## A table of mean nearest-neighbour distance, density and formation energy for crystals that contain cobalt

The table below lists the mean nearest-neighbour distance, density and formation energy of 9 crystals that contain cobalt, all calculated with SevenNet-l3i5 in SevenNet. One caution: a calculation like this cannot show that all of these crystals can be made, and some of them exist only on paper.

```
crystal       structure  mean nearest-neighbour distance (Å)  density (g/cm³)  formation energy (eV/atom)
Ti3Co3SiGe2         P-6                                 2.43             6.75                       −0.70
MnCo2WP2         Pmn2_1                                 2.27             9.84                       −0.58
Cr2FeCoMo2B4       P2/m                                 2.08             7.79                       −0.41
Co4SiGe          Pmc2_1                                 2.34             8.37                       −0.33
CoNi2WSi8          P2/m                                 2.34             5.81                       −0.33
Co5Si3Ge2        P4/mmm                                 2.42             7.60                       −0.33
Co5Ir              Amm2                                 2.47            11.58                        0.01
Co2NiCu          I4/mmm                                 2.46             8.98                        0.05
Co2Cu            P4/mmm                                 2.39             7.19                        0.69
```

The highest density belongs to Co5Ir, at 11.58 g/cm³. At the other end sits CoNi2WSi8, whose density of 5.81 g/cm³ is the lowest in the table. Within this table, knowing the mean nearest-neighbour distance of a crystal does not help to predict its density in any clear way. Here is another way to group the data. Taking only the 4 crystals that contain silicon, the mean density is 7.13 g/cm³. All the others give 9.08 g/cm³. Even with almost the same mean nearest-neighbour distance, 2.47 Å for Co5Ir and 2.46 Å for Co2NiCu, these two crystals differ clearly in density, at 11.58 g/cm³ and 8.98 g/cm³.